Results for crystals that contain nitrogen: effective hole mass and minimum direct gap

Listed in the table are the effective hole mass and minimum direct gap of 6 crystals that contain nitrogen, computed with revPBE using the Quantum ESPRESSO code. Before these calculations, the structures had been relaxed with another method, PBE. Unlike the other columns, the mean atomic mass needs no calculation of this kind, since it is fixed by the formula.

```
crystal	structure	hole mass (mₑ)	minimum direct gap (eV)	mean atomic mass (u)
ScInN2	R-3m	0.42	2.37	47
ScAlN2	R-3m	0.49	2.61	25
Lu2ZrS2N2	P-6m2	0.27	1.31	76
Y2ZrS2N2	P-6m2	0.27	0.96	52
ScGaN2	R-3m	0.64	2.72	36
ZnSiN2	P3m1	0.61	0.65	30
```

As a rule, though not without exceptions, the crystals whose mean atomic mass is higher have a smaller effective hole mass. Look at ScGaN2 and ScAlN2 to see that the rule is not strict: ScGaN2 has a higher mean atomic mass (36 u against 25 u), but a larger effective hole mass (0.64 mₑ against 0.49 mₑ). Averaged over the 3 crystals that contain scandium, the effective hole mass is 0.52 mₑ. For the remaining crystals the average is 0.38 mₑ.